PBE calculations in GPAW gave the band gap, ionisation energy and electron affinity listed here for 13 films that contain caesium.

```
crystal,crystal structure,film,band gap (eV),ionisation energy (eV),electron affinity (eV)
Cs2PtC2(11-20),P-3m1,5.8 Å,0.51,1.19,0.67
CsLaNF(11-20),R3m,3.9 Å,0.96,2.19,1.24
Cs2PdC2(11-20),P-3m1,8.6 Å,0.78,2.40,1.62
Cs3RbNa2Au6Se6(010),–,"11 Å, Na at the surface",1.43,4.26,2.83
Cs2Se3(100),Cmc2_1,4.1 Å,1.42,4.46,3.03
Cs2GaAgCl6(11-20),P-3m1,14.8 Å,2.25,5.62,3.38
Cs2SnI4Br2(110),Imm2,20.6 Å,0.66,5.78,5.12
CsPbBr3(100),I4/mcm,4.2 Å,1.91,5.89,3.98
Cs2CdCl4(100),I4/mmm,10.8 Å,3.14,5.97,2.83
Cs2PtI3Cl3(11-20),R3m,12.1 Å,1.23,6.00,4.77
Cs2KScCl6(110),Fm-3m,11.7 Å,3.70,6.60,2.90
CsAlBr4(001),Pnma,15.4 Å,4.14,7.01,2.87
CsBiF6(11-20),R-3,4.1 Å,3.28,9.35,6.08
```

The band gap is largest for CsAlBr4(001), at 4.14 eV, and smallest for Cs2PtC2(11-20), at 0.51 eV. The band gap mostly rises with the ionisation energy: a higher ionisation energy tends to come with a larger band gap. Cs2PtI3Cl3(11-20) goes against this: its ionisation energy is higher than that of Cs2GaAgCl6(11-20) (6.00 eV against 5.62 eV), yet its band gap is smaller (1.23 eV against 2.25 eV). The same holds for Cs2SnI4Br2(110) relative to Cs3RbNa2Au6Se6(010): with 5.78 eV against 4.26 eV, Cs2SnI4Br2(110) has the higher ionisation energy, and its band gap is nevertheless smaller, at 0.66 eV against 1.43 eV. Cs2CdCl4(100) and Cs2PtI3Cl3(11-20) have nearly the same ionisation energy (5.97 eV, 6.00 eV) but clearly different band gaps (3.14 eV, 1.23 eV).